VASP was used with PBEsol to calculate the outward shift of the neighbours, defect formation energy and maximum shift of a host atom of 6 point defects in crystals that contain silicon. The table gives the results.

```
crystal	crystal structure	defect	mean outward shift of neighbours (Å)	defect formation energy (eV)	max. shift of a host atom (Å)
Si11Sn	P-4m2	Sn-on-Si antisite (site 1 of 6), cell of 24 atoms	0.2	0.552	0.17
Si4SeN4O	Cm	Si vacancy (4-fold site), cell of 29 atoms	0.1	12.437	0.38
Si5GeSn2	Cmm2	Si-on-Ge antisite, cell of 32 atoms	0.0	0.091	0.04
VCoSi	I-4m2	Co vacancy, −1% biaxial strain in the (001) plane, cell of 23 atoms	-0.1	3.115	0.20
Ti3IrSi4	Pm	Ti vacancy (site 2 of 3), cell of 31 atoms	-0.1	1.638	0.19
Si3Ge2SnC2	R3m	Ge vacancy (3-fold site), cell of 31 atoms	-0.5	1.197	0.49
```

In most pairs of crystals, the one with the higher defect formation energy also has the larger maximum shift of a host atom. The Co vacancy in VCoSi is an exception. Its defect formation energy is higher than that of the Ge vacancy in Si3Ge2SnC2, 3.115 eV against 1.197 eV. Yet its maximum shift of a host atom is smaller, 0.20 Å against 0.49 Å. The maximum shift of a host atom ranges from 0.04 Å for the Si-on-Ge antisite in Si5GeSn2 to 0.49 Å for the Ge vacancy in Si3Ge2SnC2.